For 10 point defects in crystals that contain ruthenium, PBE calculations in VASP 6.6.1 yield the outward shift of the neighbours and maximum shift of a host atom shown in the table.

```
crystal    crystal structure                                                defect  mean outward shift of neighbours (Å)  max. shift of a host atom (Å)
IrRu                  P4/mmm                   Ru-on-Ir antisite, cell of 32 atoms                                   0.0                           0.01
RuTeSe                Pmn2_1                   Se-on-Ru antisite, cell of 24 atoms                                   0.1                           0.36
Sr2TiRuO6               I4/m             O vacancy (site 2 of 2), cell of 29 atoms                                   0.1                           0.16
Al12CoRu                Amm2  Al vacancy (next to 9 Al and 2 Ru), cell of 27 atoms                                  −0.1                           0.21
TaRuN                 P4/nmm                   Ru-on-Ta antisite, cell of 24 atoms                                   0.1                           0.35
AlRuW                   P3m1                    W-on-Ru antisite, cell of 27 atoms                                   0.0                           0.07
RuSi                   P2_13                   Ru-on-Si antisite, cell of 32 atoms                                   0.0                           0.28
RuBiO3                   R3c                           O vacancy, cell of 29 atoms                                  −0.1                           0.43
MnBe4Ru               P6_3mc                   Ru-on-Mn antisite, cell of 36 atoms                                   0.0                           0.04
Ir2RuWO8                Cmmm   O vacancy (next to 2 Ir and 1 Ru), cell of 23 atoms                                  −0.1                           0.11
```

The maximum shift of a host atom ranges from 0.01 Å for the Ru-on-Ir antisite in IrRu up to 0.43 Å for the O vacancy in RuBiO3. Across the table, the maximum shift of a host atom and the outward shift of the neighbours vary without a clear connection.